**Computed band gaps for crystals of space group I-42d**

Calculations with LDA, run in Quantum ESPRESSO, provide the band gaps of the 16 crystals of space group I-42d below. The crystal structures come from an earlier relaxation with a different method, PBEsol. The mean atomic mass does not come from the calculations. It follows from the formula. The band gaps from LDA usually fall below the measured ones.

| crystal | band gap (eV) | mean atomic mass (u) |
|---|---|---|
| LiBO2 | 7.03 | 12 |
| GeO2 | 3.67 | 35 |
| Mg2GeO4 | 3.23 | 26 |
| Si2GeN4 | 3.15 | 26 |
| HfSi2N4 | 3.15 | 42 |
| MgGeN2 | 2.64 | 31 |
| LiAlTe2 | 2.20 | 72 |
| MgCdS2 | 1.96 | 50 |
| LiGaTe2 | 1.61 | 83 |
| LiInTe2 | 1.37 | 94 |
| MgCdSe2 | 1.34 | 74 |
| AlAgSe2 | 0.94 | 73 |
| ZnSnP2 | 0.69 | 62 |
| MgGeAs2 | 0.56 | 62 |
| GaAgTe2 | 0.16 | 108 |
| GaCuSe2 | 0.00 | 73 |

Crystals with a larger band gap tend to have a lower mean atomic mass, though not in every case. Compared with MgGeAs2, LiGaTe2 has a larger band gap (1.61 eV against 0.56 eV) and still a mean atomic mass that is higher (83 u against 62 u). LiInTe2 and GaCuSe2 also break the tendency. The band gap of LiInTe2 is larger (1.37 eV against 0.00 eV), but its mean atomic mass is higher, at 94 u against 73 u. The band gap drops steadily along LiAlTe2 2.20 eV, LiGaTe2 1.61 eV, LiInTe2 1.37 eV, where a single element descends its group. Averaged over the 3 crystals that contain oxygen, the band gap is 4.64 eV. The remaining crystals average 1.52 eV.